Calculated density, formation energy and mean nearest-neighbour distance for crystals of four elements

The table below lists 8 crystals of four elements. For each crystal it gives the density, formation energy and mean nearest-neighbour distance. All values were calculated with PBEsol in Quantum ESPRESSO.

| crystal | structure | density (g/cm³) | formation energy (eV/atom) | mean nearest-neighbour distance (Å) |
|---|---|---|---|---|
| Zr2TiPb3O9 | Pm | 7.96 | -2.49 | 2.0455 |
| Y2TaNbO8 | P1 | 6.86 | -3.24 | 2.0233 |
| Sr2TiTaO6 | Fm-3m | 6.69 | -3.17 | 2.1384 |
| Al2GaIn9N12 | P31m | 6.45 | -0.26 | 2.0516 |
| Ti12In2SiSn | P-6m2 | 5.86 | -0.29 | 2.8193 |
| Sc2Al2GaSb5 | Imm2 | 4.41 | -0.20 | 2.6886 |
| Na2V3TeS6 | P-62m | 3.94 | -1.04 | 2.4271 |
| Y2PBrCl2 | Pmmm | 3.70 | -1.73 | 2.7074 |

Let us start with the density. Zr2TiPb3O9 has the highest density in the table, at 7.96 g/cm³. Y2PBrCl2 has the lowest, at 3.70 g/cm³. A pattern appears when we sort by mean nearest-neighbour distance. As the mean nearest-neighbour distance becomes larger, the density mostly becomes lower. Some crystals may break the pattern.

Take Ti12In2SiSn and Na2V3TeS6 as a counterexample. Their mean nearest-neighbour distance values are 2.8193 Å and 2.4271 Å. Their density values are 5.86 g/cm³ and 3.94 g/cm³. So Ti12In2SiSn has the larger mean nearest-neighbour distance, but its density is higher. Take the 3 crystals that contain oxygen. Their density averages 7.17 g/cm³. The other crystals average 4.87 g/cm³.